## Results for crystals of three elements: effective hole mass, effective electron mass and band gap

GPAW calculations at the LDA level provide the effective hole mass, effective electron mass and band gap listed here for 6 crystals of three elements. Relaxation of the structures had been done with r2SCAN in advance.

\begin{tabular}{lrrr}
\hline
crystal & hole mass (mₑ) & electron mass (mₑ) & band gap (eV) \\
\hline
Zn2CdSe3 (Cmc2\_1) & 0.199 & 0.07 & 0.805 \\
SiSn3O8 (R-3) & 2.177 & 0.18 & 1.328 \\
MgZn3O4 (Cm) & 0.664 & 0.21 & 1.282 \\
GaBiO3 (I4/mcm) & 1.546 & 0.23 & 1.262 \\
K2IBr (P4/mmm) & 1.191 & 0.34 & 3.650 \\
Li2SiO3 (Cmc2\_1) & 2.255 & 0.57 & 5.268 \\
\hline
\end{tabular}

The table shows a tendency for a larger band gap to go along with a larger effective electron mass. SiSn3O8 and GaBiO3 go against this tendency. The band gap of SiSn3O8 is larger (1.328 eV against 1.262 eV), but its effective electron mass is smaller (0.18 mₑ against 0.23 mₑ). Band gap ranges from 0.805 eV for Zn2CdSe3 to 5.268 eV for Li2SiO3.